## Change in volume per atom and substitution energy in phosphorus-doped crystals

The table below lists the change in volume per atom and substitution energy of 15 phosphorus-doped crystals. I calculated all values with SevenNet-0 in SevenNet.

| crystal | crystal structure | defect | change in volume (%) | substitution energy (eV) |
|---|---|---|---|---|
| ZrHf3C3N | R3m | P-doped, cell of 32 atoms | 2.365 | 0.51 |
| Tl5Te3 | I4/mcm | P-doped, cell of 32 atoms | 1.775 | 1.54 |
| Si5GeC4 | Cm | P-doped, cell of 30 atoms | -0.069 | 0.88 |
| Ba2ZrHfO6 | P4/mmm | P-doped, cell of 30 atoms | 4.585 | 6.69 |
| Pb3SeS2 | P-1 | P-doped, cell of 36 atoms | -0.388 | 1.36 |
| SiO2 | C2 | P-doped, cell of 24 atoms | 1.752 | 5.37 |
| WMoC | I-4m2 | P-doped, cell of 30 atoms | 1.575 | 1.36 |
| GaAlAs2 | P-4m2 | P-doped, cell of 32 atoms | -0.833 | -0.22 |
| Zr2Sn2Se3S5 | Cm | P-doped, cell of 24 atoms | 0.142 | 1.39 |
| SiGe | Cm | P-doped, cell of 36 atoms | -0.139 | -0.03 |
| ZnS | zinc blende | P-doped, cell of 32 atoms | 0.399 | 1.67 |
| Mg4Te3Se | P-4m2 | P-doped, cell of 32 atoms | -0.040 | 1.77 |
| Si3Ge5 | P3m1 | P-doped, cell of 32 atoms | -0.055 | 0.07 |
| LiNbO3 | R-3 | P-doped, cell of 40 atoms | 5.322 | 5.18 |
| ZrO2 | P4_2/nmc | P-doped, cell of 24 atoms | 11.058 | 7.43 |

If I sort the table by change in volume per atom, P-doped ZrO2 comes out on top at 11.058 % and P-doped GaAlAs2 at the bottom at -0.833 %. I see a general tendency for the change in volume per atom to be larger when the substitution energy is higher. It is a tendency, not a law. The tendency does not hold for P-doped Mg4Te3Se compared with P-doped ZrHf3C3N. Although the substitution energy of P-doped Mg4Te3Se is higher (1.77 eV against 0.51 eV), its change in volume per atom, -0.040 %, is smaller than the 2.365 % of P-doped ZrHf3C3N. I treat the defects as neutral and quote their energies for atoms exchanged with the pure elements.